**Calculated elastic constant C44 and mean nearest-neighbour distance of crystals with the Heusler structure that contain molybdenum**

The table lists 8 crystals with the Heusler structure that contain molybdenum with their elastic constant C44 and mean nearest-neighbour distance, all calculated with PET-OMat-S in UPET 0.3.1.

| crystal | C44 (GPa) | mean nearest-neighbour distance (Å) |
|---|---|---|
| Ta2InMo | 31.8 | 2.871 |
| Hf2TiMo | 34.0 | 2.910 |
| Ti2AlMo | 58.2 | 2.751 |
| Ta2GaMo | 75.1 | 2.796 |
| TiMn2Mo | 79.5 | 2.575 |
| AlNi2Mo | 85.9 | 2.557 |
| Ta2OsMo | 105.4 | 2.775 |
| Ni2CuMo | 113.7 | 2.517 |

The mean nearest-neighbour distance ranges from 2.517 Å for Ni2CuMo up to 2.910 Å for Hf2TiMo. Sorting by elastic constant C44 roughly sorts by mean nearest-neighbour distance as well, but in the opposite direction. Compare Ta2OsMo and TiMn2Mo: the elastic constant C44 is 105.4 GPa for Ta2OsMo and 79.5 GPa for TiMn2Mo, while the mean nearest-neighbour distance is 2.775 Å and 2.575 Å. So here the higher elastic constant C44 goes with the larger mean nearest-neighbour distance.